The mean nearest-neighbour distance, band gap and maximum zone-centre phonon frequency without LO shift in this table come from PBEsol calculations in VASP and cover 13 crystals of three elements.

<table>
<tr><th>crystal</th><th>mean nearest-neighbour distance (Å)</th><th>band gap (eV)</th><th>max. phonon at Γ, no LO shift (cm⁻¹)</th></tr>
<tr><td>CsPbBr3 (Pnma)</td><td>3.09</td><td>2.8</td><td>145</td></tr>
<tr><td>K5NaSe3 (P-62m)</td><td>3.05</td><td>1.2</td><td>241</td></tr>
<tr><td>SrAlGa (P-6m2)</td><td>2.83</td><td>0.0</td><td>297</td></tr>
<tr><td>MgSiSb2 (I-42d)</td><td>2.64</td><td>0.9</td><td>337</td></tr>
<tr><td>Cs2TiCl6 (Fm-3m)</td><td>2.62</td><td>2.2</td><td>326</td></tr>
<tr><td>Mg3AsP (Pmm2)</td><td>2.61</td><td>1.2</td><td>364</td></tr>
<tr><td>TaNbP2 (Cm)</td><td>2.51</td><td>0.0</td><td>431</td></tr>
<tr><td>GaNi2Ru (Heusler)</td><td>2.50</td><td>0.0</td><td>218</td></tr>
<tr><td>Cr2CdS4 (spinel)</td><td>2.40</td><td>0.2</td><td>382</td></tr>
<tr><td>K2PdO2 (Immm)</td><td>2.26</td><td>1.3</td><td>522</td></tr>
<tr><td>HfPbO3 (P4mm)</td><td>2.13</td><td>2.2</td><td>568</td></tr>
<tr><td>Hf3SiO8 (P-4m2)</td><td>1.97</td><td>1.9</td><td>749</td></tr>
<tr><td>Ge3SnO8 (Cmmm)</td><td>1.91</td><td>1.1</td><td>803</td></tr>
</table>

Maximum zone-centre phonon frequency without LO shift ranges from 145 cm⁻¹ for CsPbBr3 up to 803 cm⁻¹ for Ge3SnO8. As a rule, the higher the maximum zone-centre phonon frequency without LO shift, the smaller the mean nearest-neighbour distance, although the trend is not strict. MgSiSb2 does not fit the trend. Compared with GaNi2Ru, its maximum zone-centre phonon frequency without LO shift is higher (337 cm⁻¹ against 218 cm⁻¹), while its mean nearest-neighbour distance is larger (2.64 Å against 2.50 Å). Averaged over the 4 crystals that contain oxygen, the maximum zone-centre phonon frequency without LO shift is 660 cm⁻¹, against 305 cm⁻¹ for the rest.